**Computed maximum gap near the Fermi level and distance to the site's neighbours of point defects in crystals that contain tellurium**

All values in the following table come from PBE calculations in CP2K 2026.2 and give the maximum gap near the Fermi level and distance to the site's neighbours of 9 point defects in crystals that contain tellurium.

| crystal | crystal structure | defect | max. gap near the Fermi level (eV) | mean distance to neighbours (Å) |
|---|---|---|---|---|
| Ca4Te3Se | Pm-3m | Pb-doped, cell of 32 atoms | 1.795 | 3.2086 |
| CsCaYTe3 | Cmcm | S-doped, cell of 36 atoms | 1.444 | 2.8159 |
| CdTe | Imm2 | Sb-doped, +1% biaxial strain in the (110) plane, cell of 32 atoms | 0.497 | 2.7881 |
| PbTe | rock salt | Ag-doped, cell of 32 atoms | 0.495 | 3.1644 |
| HgZnTe2 | R3m | Sb-doped, cell of 28 atoms | 0.309 | 3.0421 |
| ZnHg2Te3 | C2 | Au-doped, cell of 24 atoms | 0.283 | 2.6840 |
| Ge2SnTeSe2 | P3m1 | 12.5% P | 0.270 | 2.8670 |
| Cd3Te2Se | P31m | 25% As | 0.253 | 2.6336 |
| HfTeSe | – | 25% P, sheet | 0.232 | 2.5556 |

On the whole, the distance to the site's neighbours follows the maximum gap near the Fermi level: where the maximum gap near the Fermi level is larger, the distance to the site's neighbours tends to be larger too. One exception to this is S-doped CsCaYTe3, which has a larger maximum gap near the Fermi level than Ag-doped PbTe (1.444 eV against 0.495 eV), yet its distance to the site's neighbours of 2.8159 Å is smaller than the 3.1644 Å of Ag-doped PbTe. Looking at the distance to the site's neighbours, the values span from 2.5556 Å for HfTeSe with 25% P to 3.2086 Å for Pb-doped Ca4Te3Se.